**Ionisation energy, band gap and electron affinity for a set of films with (11-20) faces**

The table below holds the ionisation energy, band gap and electron affinity for 9 films with (11-20) faces. All values are computed with HSE06 in VASP. Before these calculations, the crystal structures were relaxed with PBE.

| crystal | crystal structure | film | ionisation energy (eV) | band gap (eV) | electron affinity (eV) |
|---|---|---|---|---|---|
| MgAl2N2(11-20) | R-3m | 4.5 Å | 4.1 | 0.9 | 3.21 |
| BeSnAs2(11-20) | R3m | 8.0 Å | 5.3 | 0.9 | 4.33 |
| In2PN(11-20) | P3m1 | 5.8 Å | 5.7 | 1.3 | 4.41 |
| AlInP2(11-20) | R3m | 8.1 Å | 6.0 | 2.2 | 3.78 |
| ZnTe(11-20) | wurtzite | 6.5 Å | 6.0 | 2.8 | 3.17 |
| AlB3N4(11-20) | P3m1 | 4.1 Å | 6.1 | 3.0 | 3.10 |
| Zn2SeS(11-20) | P3m1 | 7.9 Å | 6.7 | 3.4 | 3.27 |
| Mg5Se2S3(11-20) | R3m | 4.1 Å | 6.9 | 3.9 | 2.98 |
| Rb2SnF6(11-20) | P-3m1 | 9.3 Å | 9.9 | 7.1 | 2.76 |

Averaged over the 3 crystals that contain nitrogen, the band gap is 1.7 eV. For the rest it is 3.4 eV. Crystals with a higher ionisation energy mostly have a larger band gap as well.